Calculated distance to the site's neighbours, substitution energy and maximum atomic spin moment for point defects in crystals that contain cobalt

The table below lists distance to the site's neighbours, substitution energy and maximum atomic spin moment for 8 point defects in crystals that contain cobalt, all calculated with PBEsol in the unnamed plane-wave code.

```
crystal    crystal structure                      defect  mean distance to neighbours (Å)  substitution energy (eV)  max. spin moment of an atom (μB)
HfCoNiSi2              I-4m2  Cu-doped, cell of 25 atoms                            2.315                       1.9                               0.0
AlFeCo2              Heusler  Sn-doped, cell of 32 atoms                            2.513                       1.4                               2.8
Co3CuN                 Pm-3m   C-doped, cell of 40 atoms                            1.842                       0.9                               1.3
NbAlCo2              Heusler  Ge-doped, cell of 32 atoms                            2.553                       0.6                               1.1
Mn2Fe2Co                I4mm  Pd-doped, cell of 25 atoms                            2.525                       0.4                               2.4
FeCo3                 P4/mmm  Pt-doped, cell of 32 atoms                            2.516                       0.0                               2.5
Co3W                P6_3/mmc  Ti-doped, cell of 24 atoms                            2.527                      -0.9                               0.1
In4Co7Au                P2/m  Al-doped, cell of 24 atoms                            2.702                      -1.4                               1.9
```

Of all entries, Al-doped In4Co7Au shows the largest distance to the site's neighbours, 2.702 Å, and C-doped Co3CuN the smallest, 1.842 Å. There is a tendency for substitution energy and distance to the site's neighbours to move in opposite directions: where the substitution energy is higher, the distance to the site's neighbours is usually smaller. Against the tendency, Ge-doped NbAlCo2 and Pt-doped FeCo3 stand the other way round in distance to the site's neighbours: Ge-doped NbAlCo2 has the higher substitution energy (0.6 eV vs. 0.0 eV), but a distance to the site's neighbours of 2.553 Å, which is larger than 2.516 Å.

Defect energies are for the neutral state, taking the pure elements as the source and sink of atoms.